Calculated ionisation energy and minimum direct gap for films with (11-20) faces

The table below lists the ionisation energy and minimum direct gap of 7 films with (11-20) faces, all calculated with PBE+D3 in GPAW. The structures used here were relaxed beforehand with a different method, PBE.

\begin{tabular}{lrrrr}
\hline
crystal & crystal structure & film & ionisation energy (eV) & minimum direct gap (eV) \\
\hline
Ga2InSbAs2(11-20) & P3m1 & 10.7 Å & 4.788 & 0.681 \\
AlH3(11-20) & R-3c & 6.7 Å & 6.499 & 2.576 \\
LiCuCl2(11-20) & P3m1 & 7.8 Å & 5.315 & 2.404 \\
Cd2TeSe(11-20) & P3m1 & 9.1 Å & 5.596 & 1.460 \\
GaInAsP(11-20) & P3m1 & 6.2 Å & 5.392 & 1.418 \\
Sr2IBrCl2(11-20) & R3m & 4.8 Å & 6.354 & 4.091 \\
AlGaSbP(11-20) & R3m & 6.2 Å & 5.052 & 0.203 \\
\hline
\end{tabular}

As a general pattern, the minimum direct gap tends to be larger where the ionisation energy is higher. Some crystals may not follow it. Not every pair follows it. Compare AlH3(11-20) and Sr2IBrCl2(11-20): the ionisation energy of AlH3(11-20) is 6.499 eV, that of Sr2IBrCl2(11-20) is 6.354 eV, but for the minimum direct gap we find 2.576 eV for AlH3(11-20) and 4.091 eV for Sr2IBrCl2(11-20), so the minimum direct gap of AlH3(11-20) is smaller. If we average separately, the 3 crystals that contain gallium reach a mean minimum direct gap of 0.767 eV, and the rest reach 2.633 eV. A quick scan shows that the minimum direct gap ranges from 0.203 eV for AlGaSbP(11-20) up to 4.091 eV for Sr2IBrCl2(11-20).